Density of states near the Fermi level, mean nearest-neighbour distance and density for a set of crystals of space group C222

The table below lists the density of states near the Fermi level, mean nearest-neighbour distance and density of 9 crystals of space group C222, all of which were calculated with r2SCAN in VASP.

```
crystal  DOS within 0.2 eV of the Fermi level (states/eV per atom)  mean nearest-neighbour distance (Å)  density (g/cm³)
In5Pb3                                                        0.48                               3.2334             8.73
PdPtSn8                                                       0.34                               2.7981             8.62
Sn5Pb3                                                        0.49                               3.0860             8.60
SiGePb2                                                       0.46                               2.8950             8.59
NiAuSn8                                                       0.36                               2.7248             8.34
NiPdSn8                                                       0.35                               2.7176             7.92
NiAgSn8                                                       0.39                               2.7241             7.67
NiCuSn8                                                       0.36                               2.7159             7.64
V2O                                                           0.79                               1.9910             5.91
```

Of all the entries, V2O shows the highest density of states near the Fermi level, namely 0.79 states/eV per atom, and PdPtSn8 the lowest, namely 0.34 states/eV per atom. The mean nearest-neighbour distance and the density of states near the Fermi level do not appear to be connected in any clear way for these crystals.

The mean density of states near the Fermi level of the 6 crystals that contain tin is 0.38 states/eV per atom. The crystals that remain have a mean density of states near the Fermi level of 0.58 states/eV per atom. The values NiCuSn8 0.36 states/eV per atom, NiAgSn8 0.39 states/eV per atom, NiAuSn8 0.36 states/eV per atom, where one element is replaced by the next one down its group, show no steady trend in the density of states near the Fermi level.